For 8 films with (100) faces the table gives electron affinity, ionisation energy and minimum direct gap. The numbers were calculated with rSCAN, run in GPAW. We used structures already relaxed with PBE and did not relax them again.

```
crystal        crystal structure              film  electron affinity (eV)  ionisation energy (eV)  minimum direct gap (eV)
Te5Se(100)                    P2            11.6 Å                    4.82                    5.27                      0.6
Si4Ge(100)                  C2/m  11.3 Å, H-capped                    3.63                    4.98                      1.4
LiAgF2(100)               Pmn2_1             9.4 Å                    4.76                    6.29                      2.0
AlGa2P3(100)              Cmc2_1            11.6 Å                    3.88                    5.88                      2.1
AlGa2As3(100)               Imm2             4.1 Å                    3.69                    5.70                      2.1
GeO2(100)                   Pbcn             8.8 Å                    6.77                    8.84                      2.2
Ga2O3(100)                  C2/m            18.2 Å                    4.92                    7.49                      2.6
BaHCl(100)                P4/nmm             4.4 Å                    1.53                    5.94                      4.4
```

BaHCl(100) has the largest minimum direct gap in the table, 4.4 eV, while Te5Se(100) has the smallest, 0.6 eV. Sort by minimum direct gap and the ionisation energy mostly climbs along, though a few crystals step out of line. Take BaHCl(100) and GeO2(100): the minimum direct gap is larger for BaHCl(100) (4.4 eV against 2.2 eV), but the ionisation energy is lower (5.94 eV against 8.84 eV).